**Crystals of space group Fm-3m that contain strontium: elastic constant C44, Poisson's ratio, bulk modulus and lattice parameter a**

The table lists elastic constant C44, Poisson's ratio, bulk modulus and lattice parameter a for 7 crystals of space group Fm-3m that contain strontium, calculated with PBEsol in the unnamed plane-wave code.

| crystal | C44 (GPa) | Poisson's ratio | bulk modulus (GPa) | a (Å) |
|---|---|---|---|---|
| BaSrMn2O6 | 126.0 | 0.24 | 181.45 | 7.669 |
| BaSrHf2O6 | 87.0 | 0.25 | 170.35 | 8.265 |
| Sr2LiReO6 | 69.9 | 0.26 | 103.53 | 7.808 |
| Sr2ZrPdO6 | 68.6 | 0.27 | 172.61 | 8.003 |
| BaSr3 | 12.8 | 0.27 | 11.74 | 9.464 |
| SrGeF6 | 7.2 | 0.33 | 53.88 | 8.403 |
| SrMnF6 | 6.8 | 0.33 | 53.43 | 8.389 |

- A larger lattice parameter a generally goes with a lower bulk modulus here, though not in every case.
- BaSrHf2O6 and Sr2LiReO6 go against this: BaSrHf2O6 has the larger lattice parameter a (8.265 Å against 7.808 Å) but the higher bulk modulus (170.35 GPa against 103.53 GPa).
- Crystals that contain oxygen (4 of them) average 7.936 Å in lattice parameter a. The others average 8.752 Å.
- The largest lattice parameter a belongs to BaSr3 (9.464 Å), the smallest lattice parameter a to BaSrMn2O6 (7.669 Å).

These calculations do not show whether all of these crystals can be made. Some exist only on paper.